Here are 9 crystals that contain cadmium together with their heat capacity at 300 K and bulk modulus. These values are calculated, not measured: the method is PET-OMAD-S, and the program is UPET 0.3.1.

```
crystal,structure,isobaric heat capacity at 300 K (J/(K·mol of atoms)),bulk modulus (GPa)
MgCd2Te2S,I-4m2,23.76,43
ZnCd3Se4,P-43m,24.02,54
CdGeP2,I-42d,22.41,72
ZnCd2Te2Se,P3m1,24.33,45
CaCd2P2,P-3m1,23.76,61
Zn3CdO4,Cm,20.60,129
Mg3CdO4,Pm-3m,21.00,153
BaCd2Sb2,P-3m1,24.66,40
Cd2TeS,R3m,24.00,47
```

Of all the crystals listed, BaCd2Sb2 has the highest heat capacity at 300 K, 24.66 J/(K·mol of atoms), while Zn3CdO4 has the lowest, 20.60 J/(K·mol of atoms). Now compare bulk modulus with heat capacity at 300 K. On the whole, the crystals with a higher bulk modulus are the ones whose heat capacity at 300 K is lower. A departure from this is found for ZnCd3Se4 and MgCd2Te2S. Although the bulk modulus of ZnCd3Se4 is higher (54 GPa versus 43 GPa), its heat capacity at 300 K is higher (24.02 J/(K·mol of atoms) versus 23.76 J/(K·mol of atoms)). The 3 crystals that contain tellurium have a mean heat capacity at 300 K of 24.03 J/(K·mol of atoms). For the others, the mean is 22.74 J/(K·mol of atoms).